**Point defects in crystals that contain phosphorus: outward shift of the neighbours, defect formation energy and density of states near the Fermi level**

Each row gives outward shift of the neighbours, defect formation energy and density of states near the Fermi level for one of 9 point defects in crystals that contain phosphorus. The numbers were calculated with r2SCAN+rVV10, using the unnamed code.

| crystal | crystal structure | defect | mean outward shift of neighbours (Å) | defect formation energy (eV) | DOS within 0.4 eV of the Fermi level (states/eV per atom) |
|---|---|---|---|---|---|
| VCrP2Se8 | C2 | Cr-on-P antisite, cell of 36 atoms | 0.074 | −0.489 | 0.2 |
| LiNi2P2 | I4/mmm | P vacancy, cell of 24 atoms | 0.025 | 2.736 | 0.5 |
| CaCuP | P6_3/mmc | P vacancy, cell of 23 atoms | 0.119 | 4.343 | 0.3 |
| V5P3N | P6_3/mcm | V vacancy (8-fold site), cell of 35 atoms | −0.078 | 0.648 | 0.7 |
| SrCaCu2P2 | P-3m1 | Ca vacancy, cell of 23 atoms | −0.031 | 3.924 | 0.2 |
| Co2P | I4/mmm | Co vacancy, +1.5% biaxial strain in the (001) plane, cell of 23 atoms | 0.030 | 1.405 | 0.6 |
| Sc7P3 | P6_3mc | P vacancy, cell of 39 atoms | −0.030 | 0.746 | 0.9 |
| MoP | WC type | P vacancy, cell of 35 atoms | 0.014 | 3.361 | 0.5 |
| InBP2 | R3m | In vacancy, cell of 27 atoms | −0.397 | 0.585 | 0.2 |

We see no clear pattern between density of states near the Fermi level and outward shift of the neighbours in this set. No charged defects are considered. Each energy is for atoms exchanged with the pure elements.